## Point defects in crystals that contain lithium: gap between filled and empty levels and outward shift of the neighbours

For 9 point defects in crystals that contain lithium, the gap between filled and empty levels and outward shift of the neighbours were calculated with PBEsol using Quantum ESPRESSO 7.5, and the results are given below.

```
crystal     crystal structure                                                                defect  gap between filled and empty levels (eV)  mean outward shift of neighbours (Å)
Li4AgF5                  C2/m                            Li vacancy (5-fold site), cell of 29 atoms                                     0.028                                 0.151
NaLiTaNbO6                 C2                             O vacancy (site 1 of 3), cell of 29 atoms                                     1.112                                 0.005
LiAlO2                   R-3m                                           O vacancy, cell of 27 atoms                                     4.068                                 0.010
Li4CrMoO8                Amm2                            Li vacancy (site 2 of 3), cell of 27 atoms                                     0.000                                 0.065
Na4LiF5                  R-3m                     Li-on-Na antisite (site 2 of 2), cell of 30 atoms                                     6.289                                −0.157
LiNbO3                    R-3                                          Li vacancy, cell of 39 atoms                                     0.000                                 0.089
Li4NF                  I4_1/a                                           N vacancy, cell of 23 atoms                                     0.000                                 0.160
Li6MgF8                 Fm-3m                                          Li vacancy, cell of 29 atoms                                     0.000                                 0.109
LiF                    I4/mmm  F vacancy, −1.6% biaxial strain in the (001) plane, cell of 31 atoms                                     1.613                                 0.032
```

Crystals with a larger outward shift of the neighbours mostly had a smaller gap between filled and empty levels. The Li vacancy in Li4AgF5 was an exception when compared with the Li vacancy in Li4CrMoO8. Its outward shift of the neighbours was larger, 0.151 Å against 0.065 Å, and yet its gap between filled and empty levels was larger, 0.028 eV against 0.000 eV.